Calculated work function and density of states near the Fermi level for films with (001) faces that contain carbon

Using VASP at the PBE level, we calculated the work function and density of states near the Fermi level of 18 films with (001) faces that contain carbon. The values are listed below. Structural relaxation was done beforehand, with PBEsol.

| crystal | crystal structure | film | work function (eV) | DOS within 0.2 eV of the Fermi level (states/eV per atom) |
|---|---|---|---|---|
| WC(001) | Cmcm | 8.9 Å | 4.6 | 0.6 |
| TiC(001) | – | 13 Å, Ti at the surface | 4.5 | 0.1 |
| SnC(001) | Pnnm | 7.1 Å | 4.4 | 0.3 |
| WMoC(001) | P2_12_12 | 18.1 Å | 4.3 | 0.6 |
| Ta2NbC3(001) | Immm | 14.2 Å | 4.1 | 0.4 |
| HfTi2C3(001) | – | 13 Å, Hf at the surface | 4.0 | 0.2 |
| LaC2(001) | – | 13 Å, C at the surface | 4.0 | 0.3 |
| Ti2CN(001) | Pmmn | 18.1 Å | 3.8 | 0.3 |
| Hf3C2N(001) | Immm | 19.4 Å | 3.7 | 0.3 |
| TaC(001) | rock salt | 13.3 Å | 3.6 | 0.3 |
| ZrTi2C3(001) | – | 13 Å, Zr at the surface | 3.6 | 0.2 |
| ZrHf2C3(001) | Immm | 19.6 Å | 3.6 | 0.3 |
| Ti2NbC3(001) | – | 13 Å, Nb at the surface | 3.5 | 0.2 |
| NbC(001) | rock salt | 6.7 Å | 3.5 | 0.4 |
| Ti4VCN4(001) | Immm | 7.4 Å | 3.2 | 0.6 |
| Ti3CN2(001) | Immm | 18.0 Å | 2.9 | 0.4 |
| La2C3I(001) | – | 13 Å, I at the surface | 2.8 | 0.3 |
| Zr3CN2(001) | I4/mmm | 6.9 Å | 2.3 | 0.3 |

Knowing the density of states near the Fermi level of a crystal in this table tells us little about its work function. At the top of the range for work function is WC(001), with 4.6 eV. At the bottom is Zr3CN2(001), with 2.3 eV. The mean work function is 3.2 eV among the 5 crystals that contain nitrogen and 3.9 eV among the remainder.